Formation energy and density of states near the Fermi level across a set of crystals that contain palladium

The table gives calculated values of the formation energy and density of states near the Fermi level for 13 crystals that contain palladium. The calculations were done in Quantum ESPRESSO with LDA. It should be said that the mean atomic mass is taken from the formula and not from the calculations.

```
crystal     structure  formation energy (eV/atom)  DOS within 0.2 eV of the Fermi level (states/eV per atom)  mean atomic mass (u)
LiCdPdSn        F-43m                     −0.5027                                                       0.24                    86
Co2PdSi6        P-3m1                     −0.5063                                                       0.26                    44
Ag5PdSn2         Pmm2                     −0.1309                                                       0.28                   110
Ag2PdSn          Pmmn                     −0.2225                                                       0.33                   110
PdS2        CdI2 type                     −0.4013                                                       0.33                    57
Al3Pd5           Cmmm                     −0.8721                                                       0.34                    77
Pd3PbS4          Pmmm                     −0.3611                                                       0.38                    82
PdSn4            Ccce                     −0.2857                                                       0.38                   116
Pd2Si        P6_3/mmc                     −0.5729                                                       0.44                    80
MgHgPd2O4        C2/m                     −0.9519                                                       0.57                    63
YPd3B           Pm-3m                     −0.6393                                                       0.62                    84
CoNi4PdPt2       Pmmm                     −0.0380                                                       1.38                    99
Pd9Re           P-6m2                      0.0254                                                       1.75                   114
```

In this table, there is no clear relation between the density of states near the Fermi level and the mean atomic mass.